Calculated minimum direct gaps of crystals that contain sodium

For 7 crystals that contain sodium, we calculated the minimum direct gaps with WC as implemented in Quantum ESPRESSO 7.5. The calculations used structures that had previously been relaxed with PBEsol. The calculations do not provide the mean atomic mass. It is obtained from the formula of each crystal.

| crystal | structure | mean atomic mass (u) | minimum direct gap (eV) |
|---|---|---|---|
| NaCNO | R3m | 16.25 | 4.7 |
| Na2WSnO6 | R-3 | 44.45 | 3.1 |
| NaLaHf2O6 | I-42m | 61.49 | 4.2 |
| NaNbO3 | Pnma | 32.78 | 2.0 |
| NaAgCl2 | P4/mmm | 50.44 | 3.3 |
| NaPCO | R3m | 20.49 | 3.1 |
| NaNbO3 | R3m | 32.78 | 3.3 |

Of all crystals listed, NaCNO has the largest minimum direct gap (4.7 eV), while NaNbO3 (Pnma) has the smallest minimum direct gap (2.0 eV). We find no clear link between the minimum direct gap and the mean atomic mass in this set.